# Calculated density and mean nearest-neighbour distance of crystals of space group I4mm that contain phosphorus

For 7 crystals of space group I4mm that contain phosphorus, the density and mean nearest-neighbour distance were calculated with PET-MAD-S 1.6. The calculations were performed with UPET 0.3.1, and the results are collected in the table. The mean atomic mass is not a calculated quantity. It follows directly from the chemical formula.

```
crystal    mean atomic mass (u)  density (g/cm³)  mean nearest-neighbour distance (Å)
AlGaInP3                  50.74             4.35                                2.443
BaFe2AsP                  70.98             6.29                                2.443
BaNi2AsP                  72.12             6.24                                2.485
BaCu2AsP                  74.06             6.16                                2.565
SnP                       74.84             5.56                                2.591
SrPd2AsP                  81.27             7.18                                2.594
GaIn2SbP2                 80.51             6.02                                2.616
```

In general, a higher mean atomic mass is accompanied by a larger mean nearest-neighbour distance. An exception to this trend is SrPd2AsP: its mean atomic mass is higher than that of GaIn2SbP2 (81.27 u vs 80.51 u), yet its mean nearest-neighbour distance is smaller (2.594 Å vs 2.616 Å).